This table contains calculated Fermi velocity and density of states near the Fermi level for 10 elemental crystals. Method: PBE+D3(BJ). Code: GPAW 26.7.0. Structures: relaxed with PBEsol prior to these calculations.

| crystal | structure | mean Fermi velocity (×10⁵ m/s) | DOS within 0.2 eV of the Fermi level (states/eV per atom) |
|---|---|---|---|
| In | I4/mmm | 15.25 | 0.45 |
| Al | hcp | 15.16 | 0.40 |
| Cd | hcp | 14.01 | 0.23 |
| Ag | P6_3/mmc | 13.64 | 0.27 |
| Au | fcc | 13.57 | 0.28 |
| Mg | hcp | 9.94 | 0.38 |
| Li | bcc | 8.38 | 0.48 |
| K | bcc | 8.37 | 0.73 |
| Ca | fcc | 3.61 | 1.24 |
| Sr | bcc | 2.86 | 1.17 |

In has the highest Fermi velocity in the table, 15.25 ×10⁵ m/s. The lowest is that of Sr, 2.86 ×10⁵ m/s. A higher Fermi velocity mostly goes with a lower density of states near the Fermi level in these crystals. A deviation: In has Fermi velocity 15.25 ×10⁵ m/s and density of states near the Fermi level 0.45 states/eV per atom, while Ag has Fermi velocity 13.64 ×10⁵ m/s and density of states near the Fermi level 0.27 states/eV per atom. Although the Fermi velocity of In is higher, its density of states near the Fermi level is higher.